# Band gaps of crystals that contain mercury

Here we list band gaps for 10 crystals that contain mercury. The calculations used mBJ and were run in VASP 6.6.1. The crystal structures were relaxed with PBEsol before these calculations. The column for mean atomic mass is taken from the formula. No calculation was needed for it.

```
crystal	structure	band gap (eV)	mean atomic mass (u)
Mg3Zn2HgO6	Cm	2.18	42
MgCdHgS3	P3m1	1.86	72
Al3InHg2Se8	C2	2.14	88
MgHg3Se2S2	Cm	0.99	106
CdHg2Se3	P3m1	0.51	125
GaInHgTe4	Aem2	0.88	128
Hg2SeS	P3m1	0.30	128
Hg4TeSe3	P-43m	0.00	146
Hg2TeSe	P-4m2	0.00	152
HgPb3Te3Se	Amm2	0.38	160
```

As a rule of thumb, a higher mean atomic mass comes with a smaller band gap in this table. Some crystals do not follow it. HgPb3Te3Se is an exception. Its mean atomic mass is higher than that of Hg4TeSe3 (160 u against 146 u). Yet its band gap is larger: 0.38 eV against 0.00 eV. 3 crystals in the table contain magnesium. Their mean band gap is 1.68 eV, against 0.60 eV for the rest.